**Calculated maximum atomic spin moment and maximum gap near the Fermi level, titanium-doped crystals**

The table lists maximum atomic spin moment and maximum gap near the Fermi level for 8 titanium-doped crystals. I calculated all values with HSE06 in the unnamed plane-wave code. The geometries come from an earlier r2SCAN relaxation.

| crystal | crystal structure | defect | max. spin moment of an atom (μB) | max. gap near the Fermi level (eV) |
|---|---|---|---|---|
| YVO4 | I4_1/a | Ti-doped, cell of 24 atoms | 0.3 | 3.52 |
| LuGaO3 | P6_3cm | Ti-doped, cell of 30 atoms | 0.7 | 4.30 |
| CaWO4 | I4_1/a | Ti-doped, cell of 24 atoms | 0.8 | 3.31 |
| MgInAg2F7 | Imma | Ti-doped, cell of 44 atoms | 0.8 | 2.54 |
| Zn2AlCuS4 | I-42m | Ti-doped, cell of 40 atoms | 0.8 | 2.38 |
| GaCuSe2 | I-42d | Ti-doped, cell of 32 atoms | 0.9 | 1.50 |
| GaAlSb2 | I-42d | Ti-doped, cell of 40 atoms | 1.0 | 1.26 |
| BiFeO3 | R3c | Ti-doped, cell of 30 atoms | 4.0 | 1.54 |

A larger maximum gap near the Fermi level tends to go with a smaller maximum atomic spin moment, though not in every case. Ti-doped LuGaO3 and Ti-doped YVO4 go against this. Ti-doped LuGaO3 has the larger maximum gap near the Fermi level (4.30 eV against 3.52 eV), yet its maximum atomic spin moment is larger: 0.7 μB against 0.3 μB.